# Crystals of space group Cmmm and their formation energy, longitudinal speed of sound and Young's modulus

Calculations with SevenNet 0.13.0 at the SevenNet-l3i5 level furnish the formation energy, longitudinal speed of sound and Young's modulus of the 9 crystals of space group Cmmm collected in the following table.

```
crystal     formation energy (eV/atom)  longitudinal speed of sound (km/s)  Young's modulus (GPa)
Mn2Ni9Pt                       -0.0653                                5.18                 184.45
RuGeO4                         -1.2354                                7.31                 227.13
Cs2Rb3KBr6                     -1.7989                                2.43                  15.80
TiTeO4                         -1.8796                                6.99                 199.34
ZrTeO4                         -2.0256                                6.56                 167.65
HfTeO4                         -2.1291                                5.78                 179.93
ZrGeO4                         -2.3845                                7.83                 254.58
TaNbO4                         -2.5061                                6.40                 188.60
Ba2SrNb3O9                     -2.7631                                6.59                 193.93
```

On the whole, crystals with a higher longitudinal speed of sound also have a higher Young's modulus, though the tendency is not without exceptions. Compare ZrTeO4 with Mn2Ni9Pt: the longitudinal speed of sound is higher for ZrTeO4 (6.56 km/s, against 5.18 km/s), whereas the Young's modulus is lower (167.65 GPa, against 184.45 GPa).

The Young's modulus ranges from 15.80 GPa for Cs2Rb3KBr6 to 254.58 GPa for ZrGeO4. No monotonic trend in Young's modulus is seen in the series TiTeO4 199.34 GPa, ZrTeO4 167.65 GPa, HfTeO4 179.93 GPa, although only one element changes, moving down its group.